Below, the table shows the density of states near the Fermi level and maximum atomic spin moment of 8 point defects in crystals that contain scandium, as we calculate them with PBEsol in Quantum ESPRESSO.

```
crystal    crystal structure                                      defect  DOS within 0.4 eV of the Fermi level (states/eV per atom)  max. spin moment of an atom (μB)
Sc2FeSO3               P-6m2                  Sb-doped, cell of 28 atoms                                                       0.32                             3.174
ScNi5                 P6/mmm                                    6.67% Mn                                                       1.09                             2.986
Sc3AlN                 Pm-3m                  Fe-doped, cell of 35 atoms                                                       0.54                             2.582
YScFe4                 F-43m                Sc vacancy, cell of 23 atoms                                                       1.00                             1.788
ScTaN2              P6_3/mmc                   V-doped, cell of 32 atoms                                                       0.14                             1.457
ScNi3             Cu3Au type                                    16.7% Co                                                       1.00                             1.144
ScInCo6N2             P4/mmm  Co vacancy (site 2 of 3), cell of 39 atoms                                                       0.78                             0.961
ScV4N5                P4/mmm   N vacancy (4-fold site), cell of 29 atoms                                                       0.57                             0.058
```

At 3.174 μB, the maximum atomic spin moment of Sb-doped Sc2FeSO3 is the largest maximum atomic spin moment in the table. The smallest maximum atomic spin moment belongs to the N vacancy in ScV4N5, with 0.058 μB. In this table, the maximum atomic spin moment and the density of states near the Fermi level show no clear relation. For the maximum atomic spin moment, we find a mean of 1.264 μB among the 4 crystals that contain nitrogen and a mean of 2.273 μB among the others.